# Palladium-doped crystals: calculated distance to the site's neighbours and change in volume per atom

In the table that follows, each of 9 palladium-doped crystals is listed with its distance to the site's neighbours and change in volume per atom, as calculated in the unnamed plane-wave code with r2SCAN+rVV10.

| crystal | crystal structure | defect | mean distance to neighbours (Å) | change in volume (%) |
|---|---|---|---|---|
| HgS | zinc blende | Pd-doped, cell of 32 atoms | 2.376 | -1.5 |
| ZnS | P6_3mc | Pd-doped, cell of 36 atoms | 2.379 | 0.3 |
| MoS2 | P6_3/mmc | Pd-doped, cell of 54 atoms | 2.455 | 0.7 |
| SrCuAs | P6_3/mmc | Pd-doped, cell of 24 atoms | 2.512 | 0.9 |
| Cu3Au | Cu3Au type | Pd-doped, cell of 32 atoms | 2.602 | -0.7 |
| ZnTe | wurtzite | Pd-doped, cell of 36 atoms | 2.625 | -0.4 |
| CdTe | zinc blende | Pd-doped, cell of 32 atoms | 2.633 | -1.8 |
| GeSb2Te4 | R3m | Pd-doped, cell of 28 atoms | 2.840 | -3.5 |
| PbSe | rock salt | Pd-doped, cell of 32 atoms | 2.841 | -3.2 |

Of all the crystals in the table, Pd-doped PbSe has the largest distance to the site's neighbours, 2.841 Å, and Pd-doped HgS the smallest, 2.376 Å. If we order the crystals by change in volume per atom, the distance to the site's neighbours mostly decreases along the list, so a larger change in volume per atom tends to come with a smaller distance to the site's neighbours. A case that runs against it is Pd-doped SrCuAs, whose change in volume per atom of 0.9 % exceeds the -1.5 % of Pd-doped HgS, while its distance to the site's neighbours of 2.512 Å is larger than the value for Pd-doped HgS, 2.376 Å. Averaging the distance to the site's neighbours over the 3 crystals that contain sulfur gives 2.403 Å, compared with 2.675 Å for the rest.